This brief covers 9 crystals of three elements. Their Debye temperature and minimum optical phonon frequency were calculated with PBEsol, run in the unnamed code.

```
crystal     structure  elastic Debye temperature (K)  min. optical phonon at Γ (cm⁻¹)
Cu2AgSn          Amm2                            263                            50.17
Zr6GeBi2        P-62m                            296                            74.01
ScVMo2           P2/m                            349                           125.53
Ta6RhIr          Pm-3                            350                            91.82
Ti3Co4Rh         R-3m                            394                           121.36
NiMoO4           Cmcm                            431                           112.40
ScNbO4           P2/c                            543                           136.45
Co3Ni2Si10       C2/m                            578                            73.11
InB2N3         Cmc2_1                            827                            85.85
```

Sorting by Debye temperature does not bring the minimum optical phonon frequency into any clear order. The Debye temperature of InB2N3 is the highest in the table, at 827 K, and that of Cu2AgSn the lowest, at 263 K.